### Table of ionisation energy and minimum direct gap for films that contain aluminium

Below are the ionisation energy and minimum direct gap of 16 films that contain aluminium. They were calculated, not measured. The method was HSE06@PBE, and the program was GPAW 26.7.0. The calculations used structures relaxed earlier with PBEsol.

| crystal | crystal structure | film | ionisation energy (eV) | minimum direct gap (eV) |
|---|---|---|---|---|
| InAlSb2(11-20) | P3m1 | 6.7 Å | 5.24 | 1.5 |
| Al2InSbAs2(100) | Imm2 | 6.3 Å | 5.31 | 1.2 |
| Al2SbP(11-20) | P3m1 | 6.1 Å | 5.42 | 1.4 |
| AlGa4As4P(010) | Cm | 7.9 Å | 5.52 | 2.0 |
| AlSb(10-10) | wurtzite | 3.8 Å | 5.55 | 2.7 |
| Al2GaAs3(11-20) | P3m1 | 8.0 Å | 5.63 | 2.1 |
| AlGa2AsP2(11-20) | P3m1 | 7.8 Å | 5.74 | 2.2 |
| AlGaAsP(11-20) | – | 8 Å, P at the surface | 5.76 | 2.1 |
| Al2GaInP4(11-20) | P3m1 | 9.8 Å | 5.91 | 2.4 |
| AlBN2(010) | Cm | 5.4 Å | 5.92 | 3.5 |
| Al3InN4(11-20) | P3m1 | 4.8 Å | 6.08 | 2.3 |
| AlGa2N3(010) | Imm2 | 4.7 Å | 6.24 | 3.1 |
| AlGaInN3(010) | Cm | 8.1 Å | 6.26 | 2.4 |
| Al2InP3(11-20) | P3m1 | 4.0 Å | 6.29 | 3.0 |
| AlInO3(11-20) | R3c | 5.2 Å | 7.65 | 3.1 |
| Al2O3(0001) | R-3c | 8.7 Å | 7.91 | 6.5 |

Crystals with a larger minimum direct gap mostly have a higher ionisation energy as well. Compare AlSb(10-10) with AlGaAsP(11-20). AlSb(10-10) has the larger minimum direct gap of the two, 2.7 eV against 2.1 eV. Its ionisation energy is still lower, 5.55 eV against 5.76 eV. This pair is an exception.